## Crystals of space group P3m1, band gaps

For 7 crystals of space group P3m1 I computed the band gaps using r2SCAN+rVV10 as implemented in VASP 6.6.1. The values are collected below. The geometries come from an earlier relaxation with PBEsol. The mean atomic mass is not a result of the calculations. It follows directly from the formula.

```json
[
  {"crystal": "Ti2SiGe3", "mean atomic mass (u)": 57, "band gap (eV)": 0.000},
  {"crystal": "GaIn2SbP2", "mean atomic mass (u)": 81, "band gap (eV)": 0.000},
  {"crystal": "SiGeSn2", "mean atomic mass (u)": 85, "band gap (eV)": 0.000},
  {"crystal": "InAlSb2", "mean atomic mass (u)": 96, "band gap (eV)": 0.895},
  {"crystal": "TiSi3C4", "mean atomic mass (u)": 23, "band gap (eV)": 1.043},
  {"crystal": "ZrGeC2", "mean atomic mass (u)": 47, "band gap (eV)": 1.522},
  {"crystal": "ScAlB2N4", "mean atomic mass (u)": 19, "band gap (eV)": 1.991}
]
```

- I get a mean band gap of 0.348 eV for the 3 crystals that contain silicon and 1.102 eV for the remaining ones.
- On the whole, the band gap is smaller where the mean atomic mass is higher.
- InAlSb2 does not fit this: its mean atomic mass is higher than that of Ti2SiGe3 (96 u against 57 u), yet its band gap is larger (0.895 eV against 0.000 eV).